Mean nearest-neighbour distance and surface energy for a set of films with (110) faces that contain tin

For 12 films with (110) faces that contain tin, the mean nearest-neighbour distance and surface energy were calculated with MACE-MPA-0 in MACE and collected in the table below.

```
crystal	crystal structure	film	mean nearest-neighbour distance (Å)	surface energy (J/m²)
Cs2SnI4Br2(110)	Imm2	13.7 Å	3.0518	0.033
CsKSnCl6(110)	F-43m	7.4 Å	2.6872	0.069
GeSnTe2(110)	P4/mmm	6.1 Å	2.8407	0.089
SnSb(110)	rock salt	17.2 Å	2.9779	0.287
CuSn4(110)	Ccce	5.6 Å	2.6829	0.322
HfSnS4(110)	Imma	10.4 Å	2.4891	0.400
LiInSn(110)	half-Heusler	4.7 Å	2.9627	0.428
MgSnAs2(110)	I-42d	8.7 Å	2.6144	0.507
Ni3Sn4(110)	C2/m	7.6 Å	2.5751	0.994
SnO2(110)	rutile	10.1 Å	2.0499	1.123
IrSnO4(110)	I4_1md	9.3 Å	1.9932	1.238
Fe3Sn(110)	Fm-3m	6.3 Å	2.5738	1.427
```

The highest surface energy in the table belonged to Fe3Sn(110) (1.427 J/m²), the lowest to Cs2SnI4Br2(110) (0.033 J/m²). A higher surface energy tended to go with a smaller mean nearest-neighbour distance in this table.

SnSb(110) and CsKSnCl6(110) did not fit this. The surface energy of SnSb(110) was higher (0.287 J/m² against 0.069 J/m²), but its mean nearest-neighbour distance, 2.9779 Å, was larger than the 2.6872 Å of CsKSnCl6(110). Another exception was found for LiInSn(110), which had a higher surface energy than CuSn4(110) (0.428 J/m² and 0.322 J/m²) but a mean nearest-neighbour distance that was larger (2.9627 Å and 2.6829 Å).